**Crystals of space group P-3m1: mean nearest-neighbour distance, formation energy and density of states near the Fermi level**

For this exercise I calculated the mean nearest-neighbour distance, formation energy and density of states near the Fermi level of 11 crystals of space group P-3m1 with PBE, running VASP 6.6.1, and collected the results in the table below. Unlike the other columns, the mean atomic mass needs no calculation beyond the formula.

| crystal | mean nearest-neighbour distance (Å) | formation energy (eV/atom) | DOS within 0.2 eV of the Fermi level (states/eV per atom) | mean atomic mass (u) |
|---|---|---|---|---|
| Hf2TiN3 | 2.21 | −1.73 | 0.349 | 74.5 |
| AlGaHg2O4 | 2.09 | −1.46 | 0.462 | 70.2 |
| TiNb2N3 | 2.17 | −1.25 | 0.457 | 45.9 |
| TiCuS2 | 2.49 | −0.89 | 0.648 | 43.9 |
| ZrWMo2N4 | 2.19 | −0.57 | 0.388 | 65.4 |
| CoIr2Si6 | 2.38 | −0.48 | 0.328 | 68.0 |
| Co2NiSi6 | 2.30 | −0.46 | 0.238 | 38.3 |
| Mn3HgTe4 | 2.88 | −0.11 | 0.484 | 109.5 |
| In2Cd3 | 3.03 | 0.06 | 0.403 | 113.4 |
| Hf2V | 2.80 | 0.18 | 1.024 | 136.0 |
| Co3Cu2 | 2.35 | 0.56 | 1.315 | 60.8 |

Crystals with a higher formation energy mostly have a larger mean nearest-neighbour distance as well. Compare Co2NiSi6 with TiCuS2: with formation energy values of −0.46 eV/atom and −0.89 eV/atom, the formation energy of Co2NiSi6 is higher. Its mean nearest-neighbour distance, however, is smaller, at 2.30 Å against 2.49 Å. Another pair that breaks the pattern is Co3Cu2 and Mn3HgTe4. Of the two, Co3Cu2 has the higher formation energy (0.56 eV/atom against −0.11 eV/atom), but its mean nearest-neighbour distance of 2.35 Å is smaller than the 2.88 Å found for Mn3HgTe4. The mean nearest-neighbour distance ranges from 2.09 Å for AlGaHg2O4 up to 3.03 Å for In2Cd3.